### Crystals of three elements: calculated bulk modulus, elastic constant C44 and density

For 10 crystals of three elements, the bulk modulus, elastic constant C44 and density were calculated with PET-OMAD-S using UPET, and the results are collected in the table below.

| crystal | structure | bulk modulus (GPa) | C44 (GPa) | density (g/cm³) |
|---|---|---|---|---|
| Ta3Al2W3 | R32 | 205.31 | 110.60 | 14.8 |
| AlGaRu2 | P4/mmm | 206.85 | 117.88 | 9.4 |
| CaAuAs | half-Heusler | 67.56 | 15.92 | 7.6 |
| TiSnN2 | R-3m | 162.15 | 41.01 | 6.7 |
| LuPO4 | I4_1/amd | 116.30 | 51.41 | 6.4 |
| GaIn3P4 | P-43m | 67.12 | 42.35 | 4.6 |
| AlIn4P5 | R3m | 68.56 | 28.59 | 4.4 |
| RbSnI3 | cubic perovskite | 14.58 | 2.21 | 4.3 |
| NaSrP | half-Heusler | 28.75 | 10.19 | 2.8 |
| Li3MgAl4 | P-4m2 | 46.09 | 25.25 | 1.9 |

- In terms of density, the extremes are Ta3Al2W3 (14.8 g/cm³) and Li3MgAl4 (1.9 g/cm³).
- The bulk modulus and the density broadly move together: crystals with a higher bulk modulus mostly show a higher density.
- For LuPO4 and CaAuAs the pattern is reversed: LuPO4 has the higher bulk modulus (116.30 GPa vs 67.56 GPa) but the lower density (6.4 g/cm³ vs 7.6 g/cm³).
- Ta3Al2W3 and AlGaRu2 have almost the same bulk modulus (205.31 GPa and 206.85 GPa) but clearly different values of density (14.8 g/cm³ and 9.4 g/cm³).